This table covers 12 crystals that contain phosphorus. For each crystal it gives shear modulus, transverse speed of sound and mean nearest-neighbour distance, as calculated with PET-OMat-S in UPET.

| crystal | structure | shear modulus (GPa) | transverse speed of sound (km/s) | mean nearest-neighbour distance (Å) |
|---|---|---|---|---|
| Ta2WMoP4 | P3m1 | 132.87 | 3.568 | 2.494 |
| AlGa3P2N2 | Cmm2 | 64.94 | 3.885 | 2.091 |
| Si3P4 | P6_3 | 35.81 | 3.965 | 2.249 |
| CuPdP | P-62m | 14.82 | 1.352 | 2.398 |
| Al2InSbP2 | I-4m2 | 33.03 | 2.942 | 2.495 |
| B12AsP | R3m | 163.63 | 7.274 | 1.778 |
| Al3Ga3As5P | P3m1 | 40.32 | 3.124 | 2.458 |
| K2Na2PCl | Pmn2_1 | 6.70 | 1.941 | 3.006 |
| AlBP2 | R3m | 68.96 | 5.189 | 2.087 |
| Al4AsP3 | P-43m | 44.98 | 4.111 | 2.401 |
| NbWAs2P2 | Cm | 88.47 | 3.324 | 2.536 |
| CeYZn2Cu2P4 | Pc | 39.10 | 2.650 | 2.480 |

Crystals with a higher shear modulus mostly have a higher transverse speed of sound as well. The rule has exceptions. The tendency fails for Ta2WMoP4 and Al4AsP3. The shear modulus is 132.87 GPa for Ta2WMoP4 and 44.98 GPa for Al4AsP3. The transverse speed of sound is 3.568 km/s for Ta2WMoP4 and 4.111 km/s for Al4AsP3, so that of Ta2WMoP4 is lower. The transverse speed of sound ranges from 1.352 km/s for CuPdP to 7.274 km/s for B12AsP.